# Summary of computed maximum shift of a host atom and gap between filled and empty levels for point defects in crystals that contain zinc

For 15 point defects in crystals that contain zinc, the maximum shift of a host atom and gap between filled and empty levels were calculated with PBEsol using Quantum ESPRESSO. The results are given in the table below.

| crystal | crystal structure | defect | max. shift of a host atom (Å) | gap between filled and empty levels (eV) |
|---|---|---|---|---|
| InGaZnO4 | Imma | O vacancy (next to 1 Ga, 2 In and 1 Zn), cell of 27 atoms | 0.179 | 0.725 |
| Zn3TeSeS | P3m1 | Se vacancy, cell of 23 atoms | 0.845 | 0.415 |
| ZnBe3O4 | I-42m | Zn vacancy, +0.5% biaxial strain in the (001) plane, cell of 39 atoms | 0.055 | 0.000 |
| Zn2Al3GaO8 | R-3m | O vacancy (next to 3 Al and 1 Zn), cell of 27 atoms | 0.398 | 2.082 |
| MgZn2O3 | P3m1 | O vacancy (site 1 of 6), cell of 35 atoms | 0.305 | 0.750 |
| Zn2Co3O8 | P6_3mc | Co vacancy, cell of 25 atoms | 0.269 | 0.000 |
| ZnSnN2 | R3m | H interstitial, cell of 29 atoms | 0.649 | 0.000 |
| MgZnCd3Te5 | Cm | Cd vacancy (site 2 of 3), cell of 29 atoms | 0.345 | 0.000 |
| ZnO | Imm2 | O interstitial, −4.5% biaxial strain in the (110) plane, cell of 33 atoms | 0.593 | 0.819 |
| Zn2SiO4 | I-42d | Li interstitial, cell of 29 atoms | 0.253 | 0.000 |
| Zn3In2O6 | R3m | O vacancy (site 6 of 6), cell of 32 atoms | 0.286 | 0.000 |
| Zn2BeS3 | P3m1 | Zn vacancy (site 1 of 2), cell of 23 atoms | 0.155 | 0.000 |
| MgZnSi2O6 | R3 | Zn-on-Mg antisite, cell of 40 atoms | 0.023 | 4.455 |
| KZnAs | P6_3/mmc | As vacancy, cell of 23 atoms | 0.066 | 0.000 |
| ZnPbO2 | P4/nmm | Pb-on-Zn antisite, cell of 32 atoms | 0.498 | 1.118 |

In this set of crystals, the gap between filled and empty levels varied without any apparent dependence on the maximum shift of a host atom. Among these crystals, the maximum shift of a host atom reached its maximum of 0.845 Å for the Se vacancy in Zn3TeSeS and its minimum of 0.023 Å for the Zn-on-Mg antisite in MgZnSi2O6.